Computed formation energy and mean nearest-neighbour distance for crystals that contain tungsten

The table below gives calculated values of the formation energy and mean nearest-neighbour distance for 11 crystals that contain tungsten. All calculations used PBEsol as implemented in VASP.

```
crystal             formation energy (eV/atom)  mean nearest-neighbour distance (Å)
TiW (P3m1)                                0.28                                 2.75
CoWMo2 (C2/m)                             0.17                                 2.56
ZrW2 (cubic Laves)                       -0.14                                 2.84
NbAl10W (R-3)                            -0.21                                 2.71
HfW7N8 (Cmmm)                            -0.23                                 2.10
Cr2WSi6 (C222)                           -0.42                                 2.46
WMoO5 (Cmcm)                             -1.92                                 1.87
CrW3O12 (P4)                             -2.00                                 1.78
W2SiGeO8 (C2/m)                          -2.07                                 1.84
Li2W3O9 (P-3m1)                          -2.21                                 1.96
HfWO5 (Pmn2_1)                           -2.70                                 1.89
```

At 0.28 eV/atom, the formation energy of TiW is the highest in the table. That of HfWO5, -2.70 eV/atom, is the lowest. There is a clear tendency for the formation energy to be higher in crystals whose mean nearest-neighbour distance is larger. Exceptions do occur. HfWO5 has a larger mean nearest-neighbour distance than CrW3O12 (1.89 Å against 1.78 Å), yet its formation energy is lower (-2.70 eV/atom against -2.00 eV/atom). For the 5 entries that contain oxygen, the mean formation energy is -2.18 eV/atom, against -0.09 eV/atom for the others.